Listed below are 17 crystals that contain aluminium with their Poisson's ratio, longitudinal speed of sound and shear modulus. All values were calculated with PBEsol, using the unnamed code.

```
crystal       structure  Poisson's ratio  longitudinal speed of sound (km/s)  shear modulus (GPa)
Al2Ag2Se3S           C2            0.354                                4.04                   18
MgZnAlCuTe4         I-4            0.322                                3.89                   20
AlGa2In3Sb6        C222            0.279                                3.80                   24
Al3AgAs2Se2       P-4m2            0.329                                4.79                   26
Al7Sb3As4           R3m            0.270                                5.20                   34
AlInAsP            Pmm2            0.286                                5.21                   35
AlCuAg             P3m1            0.354                                4.78                   39
AlAg7             Fm-3m            0.347                                4.20                   41
AlGa4InAs3P3         P1            0.258                                5.33                   43
LaAlGa            P-6m2            0.201                                5.00                   51
NbAl2Ru           I-4m2            0.361                                6.09                   55
TiAl2Pt         Heusler            0.329                                5.26                   59
TiAlRuW           F-43m            0.362                                5.36                   64
ThAl4Co            Cmcm            0.244                                5.60                   67
TiAl5AgMo        P4/mmm            0.250                                6.65                   77
Al2Ru              Pnma            0.283                                6.84                   88
NbAl6W             Cmmm            0.224                                6.76                   97
```

As a rule, though with exceptions, a crystal with a higher longitudinal speed of sound here also has a higher shear modulus. Al7Sb3As4 goes against this. Its longitudinal speed of sound is higher than that of AlAg7 (5.20 km/s against 4.20 km/s), yet its shear modulus is lower (34 GPa against 41 GPa).

The 3 crystals that contain ruthenium have a mean longitudinal speed of sound of 6.10 km/s. The others average 5.04 km/s. Of the crystals listed, Al2Ru has the highest longitudinal speed of sound (6.84 km/s). The lowest belongs to AlGa2In3Sb6 (3.80 km/s).